Table of Poisson's ratio, minimum direct gap, bulk modulus and Young's modulus for crystals that contain silicon

Calculations with r2SCAN in GPAW gave the Poisson's ratio, minimum direct gap, bulk modulus and Young's modulus listed here for 6 crystals that contain silicon.

| crystal | structure | Poisson's ratio | minimum direct gap (eV) | bulk modulus (GPa) | Young's modulus (GPa) |
|---|---|---|---|---|---|
| HfPtSi | half-Heusler | 0.32 | 2.43 | 172 | 190.66 |
| MgSiP2 | I-42d | 0.29 | 1.63 | 79 | 97.05 |
| MgSiAs2 | I-42d | 0.29 | 1.53 | 67 | 83.22 |
| Ba2Si | antifluorite | 0.28 | 0.18 | 23 | 30.32 |
| Si3Sn | Cmcm | 0.23 | 0.63 | 78 | 129.15 |
| SiC | P-6m2 | 0.17 | 3.19 | 204 | 400.90 |

SiC had the largest minimum direct gap, 3.19 eV, and Ba2Si the smallest, 0.18 eV. As a tendency, crystals with a larger minimum direct gap also showed a higher bulk modulus. One exception was MgSiAs2: its minimum direct gap was larger than that of Si3Sn (1.53 eV against 0.63 eV), yet its bulk modulus was lower (67 GPa against 78 GPa).